# Nitrogen-doped crystals that contain phosphorus compared by distance to the site's neighbours and change in volume per atom

For 7 nitrogen-doped crystals that contain phosphorus we calculated the distance to the site's neighbours and change in volume per atom with SevenNet-0, using SevenNet. The results are collected in the table below.

| crystal | crystal structure | defect | mean distance to neighbours (Å) | change in volume (%) |
|---|---|---|---|---|
| SnP2O7 | P-1 | N-doped, cell of 40 atoms | 1.5734 | 0.715 |
| Al2P3H3O9 | P6_3/m | N-doped, cell of 34 atoms | 1.5641 | 0.361 |
| ZrP2O7 | Pa-3 | N-doped, cell of 40 atoms | 1.6032 | 0.308 |
| Al4SbAs2P | P-42m | N-doped, cell of 64 atoms | 1.9864 | -1.889 |
| Ag2PdP2O7 | C2/c | N-doped, cell of 24 atoms | 1.6103 | -2.595 |
| Al3In5Sb6P2 | Pm | N-doped, cell of 32 atoms | 2.0622 | -3.302 |
| Al2AsP | P-4m2 | N-doped, cell of 32 atoms | 1.9952 | -3.921 |

In most rows, a larger change in volume per atom is paired with a smaller distance to the site's neighbours. Treat this as a tendency, not a rule. N-doped SnP2O7 and N-doped Al2P3H3O9 go against this tendency. The change in volume per atom of N-doped SnP2O7 (0.715 %) is larger than that of N-doped Al2P3H3O9 (0.361 %), yet its distance to the site's neighbours (1.5734 Å) is larger than the distance to the site's neighbours of N-doped Al2P3H3O9 (1.5641 Å). The distance to the site's neighbours spans a range from 1.5641 Å for N-doped Al2P3H3O9 up to 2.0622 Å for N-doped Al3In5Sb6P2.